The table below lists the net spin moment per atom, formation energy and density of 10 crystals of space group P-6m2, calculated with PBE in VASP 6.6.1.

```
crystal,net moment per atom (μB),formation energy (eV/atom),density (g/cm³)
CsYMn2O6,0.59,-1.804,5.4
Mn3Al3Co2,1.34,-0.209,5.6
ScV2IN2,0.10,-0.712,5.9
Al5Co3Ir2,0.47,-0.005,8.2
Mn2CoCuSn2,1.19,0.066,8.4
AlCo6Mo,0.61,-0.088,8.6
Co5Pd,1.44,0.061,9.5
VWSb2,0.12,0.358,10.2
Ru8SiGe3,0.27,0.037,10.4
Ni2CuPt,0.33,0.045,12.3
```

Compare the density and formation energy columns: a higher density tends to go with a higher formation energy. One pair that goes against it is Ru8SiGe3 (density 10.4 g/cm³, formation energy 0.037 eV/atom) and Mn2CoCuSn2 (density 8.4 g/cm³, formation energy 0.066 eV/atom). Ru8SiGe3 has the higher density, yet its formation energy is lower. The same happens with Ni2CuPt and VWSb2: the density of Ni2CuPt is higher (12.3 g/cm³ against 10.2 g/cm³), but its formation energy of 0.045 eV/atom is lower than the 0.358 eV/atom of VWSb2. The density ranges from 5.4 g/cm³ for CsYMn2O6 up to 12.3 g/cm³ for Ni2CuPt.